## Results for point defects in crystals that contain silicon, distance to the site's neighbours, change in volume per atom and substitution energy

The table lists the distance to the site's neighbours, change in volume per atom and substitution energy of 15 point defects in crystals that contain silicon. All values were calculated with SevenNet-0 in SevenNet 0.13.0.

```json
[
  {"crystal": "ScInSiGeO7", "crystal structure": "P1", "defect": "F-doped, cell of 33 atoms", "mean distance to neighbours (Å)": 1.8202, "change in volume (%)": 1.64, "substitution energy (eV)": -0.121},
  {"crystal": "Ge2SiN4", "crystal structure": "Imma", "defect": "Al-doped, cell of 28 atoms", "mean distance to neighbours (Å)": 2.0033, "change in volume (%)": 1.42, "substitution energy (eV)": 0.589},
  {"crystal": "HfSiO4", "crystal structure": "I4_1/amd", "defect": "Ru-doped, cell of 48 atoms", "mean distance to neighbours (Å)": 2.1702, "change in volume (%)": -0.49, "substitution energy (eV)": 9.765},
  {"crystal": "Si2C3", "crystal structure": "I-4m2", "defect": "F-doped, cell of 50 atoms", "mean distance to neighbours (Å)": 2.1921, "change in volume (%)": 0.61, "substitution energy (eV)": -1.273},
  {"crystal": "NiSi2", "crystal structure": "fluorite", "defect": "Ge-doped, cell of 24 atoms", "mean distance to neighbours (Å)": 2.3872, "change in volume (%)": 1.00, "substitution energy (eV)": 0.265},
  {"crystal": "Si3GeSn2", "crystal structure": "Imm2", "defect": "Co-doped, cell of 30 atoms", "mean distance to neighbours (Å)": 2.4495, "change in volume (%)": -0.79, "substitution energy (eV)": 1.347},
  {"crystal": "Si5Ge3", "crystal structure": "P3m1", "defect": "Al-doped, cell of 32 atoms", "mean distance to neighbours (Å)": 2.4562, "change in volume (%)": 0.43, "substitution energy (eV)": 0.315},
  {"crystal": "Si9Ge7", "crystal structure": "P3m1", "defect": "Al-doped, cell of 48 atoms", "mean distance to neighbours (Å)": 2.4815, "change in volume (%)": 0.64, "substitution energy (eV)": 0.216},
  {"crystal": "Li4SiGeS6", "crystal structure": "Cm", "defect": "Mg-doped, cell of 36 atoms", "mean distance to neighbours (Å)": 2.4877, "change in volume (%)": 0.09, "substitution energy (eV)": -0.462},
  {"crystal": "Zr3Cu4Si2", "crystal structure": "P-62m", "defect": "As-doped, cell of 27 atoms", "mean distance to neighbours (Å)": 2.5001, "change in volume (%)": 0.40, "substitution energy (eV)": -0.331},
  {"crystal": "NiPdSiGe", "crystal structure": "Pmc2_1", "defect": "Pt-doped, cell of 32 atoms", "mean distance to neighbours (Å)": 2.5215, "change in volume (%)": 1.71, "substitution energy (eV)": -0.162},
  {"crystal": "Co2Si", "crystal structure": "Pnma", "defect": "Ni-doped, cell of 24 atoms", "mean distance to neighbours (Å)": 2.5273, "change in volume (%)": 0.20, "substitution energy (eV)": -0.227},
  {"crystal": "Si7Ge", "crystal structure": "P3m1", "defect": "Bi-doped, cell of 32 atoms", "mean distance to neighbours (Å)": 2.6583, "change in volume (%)": 1.53, "substitution energy (eV)": 1.133},
  {"crystal": "MoSiGe", "crystal structure": "I4mm", "defect": "Nb-doped, cell of 27 atoms", "mean distance to neighbours (Å)": 2.7080, "change in volume (%)": 1.09, "substitution energy (eV)": 0.121},
  {"crystal": "PdSi", "crystal structure": "P2_13", "defect": "Ge-doped, cell of 32 atoms", "mean distance to neighbours (Å)": 2.8614, "change in volume (%)": 0.64, "substitution energy (eV)": 0.015}
]
```

The substitution energy ranges from -1.273 eV for F-doped Si2C3 to 9.765 eV for Ru-doped HfSiO4. For these crystals, the substitution energy cannot be told from the distance to the site's neighbours. No clear relation is found. Compare Ru-doped HfSiO4 and F-doped Si2C3. Their distance to the site's neighbours is close (2.1702 Å, 2.1921 Å). Their substitution energy clearly differs (9.765 eV, -1.273 eV).

The defects are neutral. Their energies are given for atoms exchanged with the pure elements.